### Films with (11-20) faces, calculated ionisation energy and surface energy

For 14 films with (11-20) faces, the ionisation energy and surface energy were calculated with PBEsol. The calculations were run in GPAW, and the results are collected in the table.

```json
[
  {"crystal": "InCuO2(11-20)", "crystal structure": "R-3m", "film": "6.6 Å", "ionisation energy (eV)": 4.76, "surface energy (J/m²)": 0.94},
  {"crystal": "BeGeAsP(11-20)", "crystal structure": "R3m", "film": "7.5 Å", "ionisation energy (eV)": 5.11, "surface energy (J/m²)": 0.89},
  {"crystal": "Ge2SnTe2Se(11-20)", "crystal structure": "P3m1", "film": "4.2 Å", "ionisation energy (eV)": 4.52, "surface energy (J/m²)": 0.27},
  {"crystal": "Al2Ga2InAs5(11-20)", "crystal structure": "R3m", "film": "6.1 Å", "ionisation energy (eV)": 5.15, "surface energy (J/m²)": 0.72},
  {"crystal": "GaAs(11-20)", "crystal structure": "wurtzite", "film": "4.0 Å", "ionisation energy (eV)": 5.53, "surface energy (J/m²)": 0.53},
  {"crystal": "AlGa2SbAs2(11-20)", "crystal structure": "P3m1", "film": "8.2 Å", "ionisation energy (eV)": 4.93, "surface energy (J/m²)": 0.62},
  {"crystal": "CrAgTeSe(11-20)", "crystal structure": "R3m", "film": "4.3 Å", "ionisation energy (eV)": 5.26, "surface energy (J/m²)": 0.28},
  {"crystal": "In2TeC(11-20)", "crystal structure": "R3m", "film": "3.9 Å", "ionisation energy (eV)": 5.05, "surface energy (J/m²)": 0.49},
  {"crystal": "CdSnSb2(11-20)", "crystal structure": "P3m1", "film": "4.6 Å", "ionisation energy (eV)": 5.04, "surface energy (J/m²)": 0.33},
  {"crystal": "InBSb2(11-20)", "crystal structure": "P3m1", "film": "8.1 Å", "ionisation energy (eV)": 4.45, "surface energy (J/m²)": 0.20},
  {"crystal": "GaAlSb2(11-20)", "crystal structure": "P3m1", "film": "4.3 Å", "ionisation energy (eV)": 5.25, "surface energy (J/m²)": 0.49},
  {"crystal": "SrMg2CO(11-20)", "crystal structure": "P3m1", "film": "3.7 Å", "ionisation energy (eV)": 3.00, "surface energy (J/m²)": 0.90},
  {"crystal": "LiNbS3(11-20)", "crystal structure": "R-3", "film": "6.1 Å", "ionisation energy (eV)": 6.42, "surface energy (J/m²)": 0.37},
  {"crystal": "Al3SbAs2(11-20)", "crystal structure": "P3m1", "film": "4.1 Å", "ionisation energy (eV)": 5.48, "surface energy (J/m²)": 0.58}
]
```

The highest ionisation energy in the table is found for LiNbS3(11-20) (6.42 eV), the lowest for SrMg2CO(11-20) (3.00 eV). In this table, surface energy and ionisation energy do not appear to be related in any clear way. BeGeAsP(11-20) and SrMg2CO(11-20) are almost alike in surface energy (0.89 J/m², 0.90 J/m²) but clearly apart in ionisation energy (5.11 eV, 3.00 eV).